Crystals that contain hafnium: density and density of states near the Fermi level

Below are density and density of states near the Fermi level of 8 crystals that contain hafnium. None of the values is measured. They were computed in VASP with PBE. The mean atomic mass column needs no calculation. The formula alone fixes it.

| crystal | density (g/cm³) | mean atomic mass (u) | DOS within 0.2 eV of the Fermi level (states/eV per atom) |
|---|---|---|---|
| HfRu (CsCl type) | 13.63 | 140 | 0.231 |
| HfCu (CsCl type) | 11.85 | 121 | 1.508 |
| Hf2Ti2VN5 (R-3m) | 9.27 | 57 | 0.471 |
| CaHfPN (R3m) | 6.57 | 66 | 0.156 |
| Zr2Hf3C2N3 (Cm) | 10.65 | 78 | 0.238 |
| Zr2HfTiSi4 (Pmm2) | 6.24 | 65 | 0.451 |
| HfTiMo2CN3 (P3m1) | 9.19 | 59 | 0.698 |
| HfNi2Sb (P6_3/mmc) | 10.90 | 104 | 0.675 |

The density spans from 6.24 g/cm³ for Zr2HfTiSi4 to 13.63 g/cm³ for HfRu. Sorting by mean atomic mass roughly sorts by density too. The crystals with a higher mean atomic mass mostly show a higher density.

Not every pair fits. For CaHfPN, the mean atomic mass is 66 u, higher than the 57 u of Hf2Ti2VN5. Its density of 6.57 g/cm³ is lower than the 9.27 g/cm³ of Hf2Ti2VN5. CaHfPN is less dense than Hf2Ti2VN5. This holds despite its heavier atoms. The volume per atom of CaHfPN is 16.645 Å³. For Hf2Ti2VN5 it is 10.279 Å³. Since density is mean atomic mass divided by volume per atom, this explains the result. Of the crystals listed, 3 contain titanium. On average, their density is 8.23 g/cm³. For the others it is 10.72 g/cm³.